Results for crystals of the CsCl type that contain cobalt: maximum lasting d-shell moment and maximum instantaneous d-shell moment

The table lists the maximum lasting d-shell moment and maximum instantaneous d-shell moment of 9 crystals of the CsCl type that contain cobalt, which we calculate with PBEsol+DMFT in w2dynamics. Before these calculations, we relax the crystal structures with r2SCAN. DMFT describes the paramagnet at 600 K. We compute the mean atomic mass from the formula rather than from the simulations.

| crystal | mean atomic mass (u) | max. lasting moment of a d shell (μB) | max. instantaneous moment of a d shell (μB) |
|---|---|---|---|
| CoSi | 43.5 | 0.26 | 1.32 |
| VCo | 54.9 | 0.83 | 1.99 |
| MnCo | 56.9 | 3.25 | 3.47 |
| FeCo | 57.4 | 2.42 | 2.68 |
| CoNi | 58.8 | 1.59 | 1.85 |
| CoCu | 61.2 | 1.23 | 1.70 |
| GaCo | 64.3 | 0.20 | 1.37 |
| HfCo | 118.7 | 0.50 | 1.50 |
| CoW | 121.4 | 0.80 | 1.59 |

Crystals with a larger maximum instantaneous d-shell moment mostly have a larger maximum lasting d-shell moment as well. VCo departs from this tendency. Its maximum instantaneous d-shell moment is larger than that of CoNi (1.99 μB against 1.85 μB), but its maximum lasting d-shell moment is smaller (0.83 μB against 1.59 μB). Among the crystals, MnCo reaches the largest maximum instantaneous d-shell moment with 3.47 μB, while CoSi shows the smallest maximum instantaneous d-shell moment with 1.32 μB.